### Results: elastic constant C44, volume per atom and Debye temperature for crystals with the fcc structure

I used SevenNet with SevenNet-0 to calculate the elastic constant C44, volume per atom and Debye temperature of the 9 crystals with the fcc structure in this table.

```
crystal  C44 (GPa)  volume per atom (Å³)  elastic Debye temperature (K)
Au            9.00                18.144                           86.0
Ru           11.50                13.944                          148.2
Ag           21.49                18.093                          162.3
Pt           78.79                15.751                          203.7
Ir           86.84                14.581                          237.3
Cu           50.50                11.786                          303.6
Rh           91.04                14.256                          317.3
Mn           80.89                10.796                          351.5
Co           78.41                10.925                          376.2
```

The volume per atom ranges from 10.796 Å³ for Mn to 18.144 Å³ for Au. On the whole, the volume per atom is smaller where the Debye temperature is higher. I note Pt against Ru as an exception: the Debye temperature is 203.7 K vs. 148.2 K, so the Debye temperature of Pt is higher, while its volume per atom, 15.751 Å³, is larger than the 13.944 Å³ I get for Ru.